Calculated minimum direct gap and volume per atom for crystals of space group C2/m

Each row gives minimum direct gap and volume per atom for one of 12 crystals of space group C2/m. The numbers were calculated with r2SCAN+D3(BJ), using the unnamed code.

```
crystal	minimum direct gap (eV)	volume per atom (Å³)
Al2Ga2SnO8	3.8	11.044
MgZnO2	3.2	9.386
YAl4N5	2.8	9.681
RuC3Br2O3	2.6	19.288
LiAsBr4	2.4	26.420
Zr3Hf2S10	1.3	22.581
ThTe2I2	1.1	40.429
SbS2	0.9	23.207
ZrSn2Se2S4	0.8	24.326
GeSeS	0.5	21.427
TiSn2Se2S4	0.4	22.980
AsPTe3	0.3	27.060
```

- A larger volume per atom mostly goes with a smaller minimum direct gap here.
- Compare LiAsBr4 (volume per atom 26.420 Å³, minimum direct gap 2.4 eV) with GeSeS (volume per atom 21.427 Å³, minimum direct gap 0.5 eV). Here the crystal with the larger volume per atom has the larger minimum direct gap.
- Likewise, ThTe2I2 and TiSn2Se2S4 do not follow the tendency. The volume per atom is larger for ThTe2I2 (40.429 Å³) than for TiSn2Se2S4 (22.980 Å³). The minimum direct gap of ThTe2I2 is nonetheless larger (1.1 eV vs. 0.4 eV).
- The largest minimum direct gap in the table belongs to Al2Ga2SnO8, at 3.8 eV. The smallest belongs to AsPTe3, at 0.3 eV.
- Averaged over the 3 crystals that contain oxygen, the minimum direct gap is 3.2 eV. For the rest it is 1.2 eV.